For 10 crystals of four elements, the minimum direct gaps were calculated with BLYP using Quantum ESPRESSO 7.5, and the results are collected in the table below. These calculations start from structures that had already been relaxed with PBE. The mean atomic mass is derived from the formula alone and is included for reference.

| crystal | structure | minimum direct gap (eV) | mean atomic mass (u) |
|---|---|---|---|
| Pb4TeSeS2 | R3m | 0.680 | 137.4 |
| Rb2TaNbO6 | P4/mmm | 1.910 | 54.1 |
| HfTiPb2O6 | P4mm | 2.219 | 73.7 |
| La2AlGaO6 | R-3 | 4.467 | 47.1 |
| Cd2GeSnO6 | R3 | 0.719 | 51.2 |
| CaZnCdS3 | P3m1 | 1.474 | 52.3 |
| HfTiPb2O6 | Pmm2 | 2.490 | 73.7 |
| ZrTiPb2O6 | Pmm2 | 2.479 | 64.9 |
| ZrTiPb2O6 | P4mm | 2.493 | 64.9 |
| Y2ScInN4 | I4/mmm | 0.475 | 49.2 |

At 4.467 eV, the minimum direct gap of La2AlGaO6 is the largest in the set. At the other end, Y2ScInN4 has a minimum direct gap of 0.475 eV. There is no obvious connection between the mean atomic mass and the minimum direct gap of these crystals. The 7 crystals that contain oxygen have a mean minimum direct gap of 2.397 eV, compared with 0.876 eV for the rest.